Crystals of space group R-3m: density and volume per atom

Using CP2K and the LDA method, we computed the density and volume per atom for 9 crystals of space group R-3m, and the table gathers them in one place. One column is different in kind: the mean atomic mass is simply worked out from the formula of each crystal.

| crystal | density (g/cm³) | volume per atom (Å³) | mean atomic mass (u) |
|---|---|---|---|
| ZrSn3Te8 | 6.583 | 30.9 | 122 |
| GeSnSb4Te8 | 6.614 | 30.5 | 121 |
| Sb2TeSe2 | 6.437 | 27.3 | 106 |
| Sn5Se4S | 6.225 | 25.1 | 94 |
| AlAs | 3.659 | 23.1 | 51 |
| NaScSe2 | 4.319 | 21.7 | 56 |
| NaScS2 | 2.883 | 19.0 | 33 |
| SnB3 | 5.460 | 11.5 | 38 |
| NaScO2 | 3.753 | 11.1 | 25 |

The volume per atom ranges from 11.1 Å³ for NaScO2 up to 30.9 Å³ for ZrSn3Te8. Crystals with a higher mean atomic mass tend to have a larger volume per atom as well. One exception is NaScSe2. Its mean atomic mass of 56 u is higher than the 51 u of AlAs, but its volume per atom, at 21.7 Å³, is smaller than that of AlAs, at 23.1 Å³. Of the crystals in the table, 3 contain tellurium. Their mean volume per atom is 29.6 Å³, against 18.6 Å³ for the others. Along NaScO2 11.1 Å³, NaScS2 19.0 Å³, NaScSe2 21.7 Å³, which differ only in one element taken from successive rows of the same group, the volume per atom increases throughout.